# Table of volume per atom, density and band gap for crystals of space group R3 that contain tin

In this experiment 7 crystals of space group R3 that contain tin were calculated with LDA in VASP, and their volume per atom, density and band gap are set out below.

```
crystal,volume per atom (Å³),density (g/cm³),band gap (eV)
MgCdSn2O6,11.781,6.63,1.83
Zn4CdSnO6,12.747,6.39,1.55
MgSnBi2O6,12.828,8.50,3.00
Si5Ge2SnC4,14.127,4.43,0.44
Si7Sn,19.085,3.43,0.00
Si11Sn,20.730,2.85,0.25
AgAu3Sn4,20.854,11.68,0.00
```

The band gap and the volume per atom broadly run against each other: crystals whose band gap is larger mostly have a smaller volume per atom. MgSnBi2O6 and MgCdSn2O6 do not fit the pattern. With 3.00 eV, MgSnBi2O6 has a larger band gap than MgCdSn2O6 with 1.83 eV, yet the volume per atom of MgSnBi2O6 (12.828 Å³) is larger than that of MgCdSn2O6 (11.781 Å³). The 3 crystals that contain oxygen have a mean band gap of 2.13 eV, the remainder one of 0.17 eV.